The following 9 crystals that contain tungsten were calculated with WC. The program was FLEUR. The table shows their densities of states near the Fermi level. The geometries were not relaxed with the same method. They had been relaxed with PBEsol in advance. The mean atomic mass is not a result of the calculations. It follows directly from the formula.

```
crystal           mean atomic mass (u)  DOS within 0.2 eV of the Fermi level (states/eV per atom)
WO2 (P4_2/mnm)                   71.95                                                       0.30
Co4Ru2WMo (Amm2)                 89.71                                                       0.78
Ti3Ta2WSi2 (Pm)                  93.19                                                       1.22
WSiGe (Cmcm)                     94.85                                                       0.16
Hf3W2N5 (R-3m)                   97.32                                                       0.41
TiRh2W (P4/mmm)                 109.38                                                       0.89
Mn3Pt2W3 (P-6m2)                138.31                                                       0.94
WMo (Cmmm)                      139.90                                                       0.53
NbIr6W (P-6m2)                  178.76                                                       0.45
```

- Among these crystals, the density of states near the Fermi level of Ti3Ta2WSi2 is highest, namely 1.22 states/eV per atom. That of WSiGe is lowest, namely 0.16 states/eV per atom.
- For these crystals, the mean atomic mass and the density of states near the Fermi level appear to be unrelated.
- In mean atomic mass, Ti3Ta2WSi2 and WSiGe are nearly alike, at 93.19 u and 94.85 u. In density of states near the Fermi level they differ clearly, at 1.22 states/eV per atom and 0.16 states/eV per atom.